Distance to the site's neighbours and change in volume per atom of point defects in crystals that contain arsenic

The following table gives calculated values of distance to the site's neighbours and change in volume per atom for 10 point defects in crystals that contain arsenic. All calculations used GFN1-xTB and were run in tblite.

```
crystal     crystal structure                                                                defect  mean distance to neighbours (Å)  change in volume (%)
Ga3AlAs4                 Amm2                                            Ge-doped, cell of 32 atoms                             2.61                 1.300
Al2GaAs3                 P3m1                                                                25% Si                             2.37                 0.288
Al4Ga2As5P               P3m1                                                              6.25% Be                             2.34                -1.272
AlGa2As3                 P3m1                                            Si-doped, cell of 36 atoms                             2.38                 1.243
Ga5SbAs4                  R3m                                            Pb-doped, cell of 30 atoms                             2.80                 2.374
In3As2P                  Pmm2                                            Se-doped, cell of 24 atoms                             2.69                 2.029
Ga2AsP                     Cm                    25% Se, −0.75% biaxial strain in the (11-20) plane                             2.57                 3.572
AlGa5As6                   R3                                             C-doped, cell of 24 atoms                             2.12                -4.912
AlInAsP                  Pmm2                                            Ga-doped, cell of 24 atoms                             2.46                 0.247
Al2AsP                    R3m  Mg-doped, +0.5% biaxial strain in the (0001) plane, cell of 28 atoms                             2.52                 0.642
```

The distance to the site's neighbours ranges from 2.12 Å for C-doped AlGa5As6 to 2.80 Å for Pb-doped Ga5SbAs4. In general, the larger the distance to the site's neighbours, the larger the change in volume per atom, although the trend is not strict.

Compare Se-doped In3As2P and Ga2AsP with 25% Se: the distance to the site's neighbours is 2.69 Å for Se-doped In3As2P and 2.57 Å for Ga2AsP with 25% Se, so Se-doped In3As2P has the larger distance to the site's neighbours. Its change in volume per atom, however, is smaller: 2.029 % against 3.572 %. The 7 crystals that contain aluminium have a mean distance to the site's neighbours of 2.40 Å. The others have a mean of 2.69 Å.